For 15 crystals of space group R-3m, the table gives the densities of states near the Fermi level as calculated with PBEsol. The calculations were run in FLEUR. Before these calculations, the structures had been relaxed with PBE. The mean atomic mass needs no calculation of this kind, since it follows from the formula of each crystal.

| crystal | mean atomic mass (u) | DOS within 0.2 eV of the Fermi level (states/eV per atom) |
|---|---|---|
| MgIn2As2 | 81 | 0.11 |
| CoPtSi4 | 61 | 0.20 |
| ZrTa3C4 | 85 | 0.29 |
| ZrNb3C4 | 52 | 0.34 |
| MgTl2As2 | 117 | 0.34 |
| Ni3Cu3Sn2 | 76 | 0.44 |
| La2AlAgAu4 | 150 | 0.51 |
| Hg2SeS | 128 | 0.51 |
| Hg2TeSe | 152 | 0.60 |
| Sc4Al2CuIr | 61 | 0.60 |
| AlCu2Ru | 64 | 0.62 |
| Al2Cu3Rh3 | 69 | 0.74 |
| TiS | 40 | 0.81 |
| Y4MgScRh2 | 79 | 0.91 |
| CoAg | 83 | 1.10 |

The density of states near the Fermi level ranges from 0.11 states/eV per atom for MgIn2As2 to 1.10 states/eV per atom for CoAg. Knowing the mean atomic mass of one of these crystals doesn't tell you much about its density of states near the Fermi level.